# Calculated values: band gaps of crystals that contain potassium

The table below lists the band gaps of 8 crystals that contain potassium, calculated with PBEsol in CP2K 2026.2. The crystal structures were relaxed beforehand with PBE. As a quantity determined by the formula, the mean atomic mass is not among the calculated results.

```
crystal            band gap (eV)  mean atomic mass (u)
KSn4P3O12 (R3c)            3.707                  39.9
K2TaNbO6 (Pmm2)            1.697                  44.8
KScZr2O6 (P4/mmm)          1.625                  36.2
RbKAu6S4 (Cm)              1.221                 119.6
KNaNbSe2 (P3m1)            0.000                  62.6
KHg2 (Imma)                0.000                 146.8
K2TaNbS6 (Pmm2)            0.000                  54.4
K2TaNbSe6 (Pmm2)           0.000                  82.6
```

There is a general tendency for the mean atomic mass to be lower when the band gap is larger. Against this tendency, the mean atomic mass of RbKAu6S4 is higher than that of K2TaNbS6, 119.6 u as opposed to 54.4 u, even though RbKAu6S4 has the larger band gap of the two (1.221 eV as opposed to 0.000 eV). Averaged over the 3 crystals that contain oxygen, the band gap is 2.343 eV. The remaining crystals give a mean of 0.244 eV.